# Calculated density of states near the Fermi level and work function of sheets that contain tellurium

Calculations with LDA in Quantum ESPRESSO 7.5 gave the density of states near the Fermi level and work function of the 10 sheets that contain tellurium in this table. A separate method, PBE+D3(BJ), was used to relax the structures first.

| crystal | form | DOS within 0.2 eV of the Fermi level (states/eV per atom) | work function (eV) |
|---|---|---|---|
| FeTe | 3 layers | 0.801 | 4.538 |
| PtTe2 | parallel, Te over a deeper Te | 0.296 | 4.601 |
| TaVTe4 | single layer | 0.680 | 4.715 |
| PtTe | single layer | 0.612 | 4.830 |
| HfTe2 | parallel, Te over a deeper Te | 0.279 | 5.008 |
| TiTe2 | single layer | 0.503 | 5.031 |
| ZrTe2 | single layer | 0.342 | 5.097 |
| TaWTe4 | 2 layers | 0.544 | 5.105 |
| Tl2GePbTe2 | turned 180°, Te over Tl | 0.124 | 5.225 |
| Sc2Te2Se | 2 layers | 0.120 | 5.361 |

Crystals with a higher density of states near the Fermi level mostly have a smaller work function. An exception: TaWTe4 has a higher density of states near the Fermi level than PtTe2 (0.544 states/eV per atom against 0.296 states/eV per atom), and still its work function of 5.105 eV is larger than that of PtTe2, 4.601 eV. Of these, FeTe has the highest density of states near the Fermi level (0.801 states/eV per atom) and Sc2Te2Se the lowest density of states near the Fermi level (0.120 states/eV per atom).